## Computed minimum optical phonon frequency and lattice parameter a for a set of crystals of space group Fm-3m that contain chlorine

The table lists the minimum optical phonon frequency and lattice parameter a of 9 crystals of space group Fm-3m that contain chlorine, which I calculated with PBE in the unnamed plane-wave code.

```
crystal	min. optical phonon at Γ (cm⁻¹)	a (Å)
Cs2PtCl6	42.34	10.59
Cs2LiYCl6	40.50	10.62
Cs2SnCl6	37.10	10.76
Cs2ZrCl6	29.69	10.77
Rb2MoCl6	27.25	10.27
Rb2TaCl6	26.12	10.31
Rb2TiCl6	22.82	10.26
Tl2SnCl6	-35.53	10.28
Na2SnCl6	-80.21	10.01
```

Broadly, the lattice parameter a rises with the minimum optical phonon frequency across the table, though not in every case. Cs2PtCl6 and Cs2ZrCl6 go against this. Cs2PtCl6 has the higher minimum optical phonon frequency of the two (42.34 cm⁻¹ against 29.69 cm⁻¹), but its lattice parameter a of 10.59 Å is smaller than the 10.77 Å of Cs2ZrCl6. The largest lattice parameter a I found is that of Cs2ZrCl6 (10.77 Å). The smallest lattice parameter a is that of Na2SnCl6 (10.01 Å). The 4 crystals that contain caesium have a mean lattice parameter a of 10.68 Å, the others one of 10.23 Å. In the table, a negative phonon frequency stands for an imaginary one. Where one appears, the structure is not stable in this form.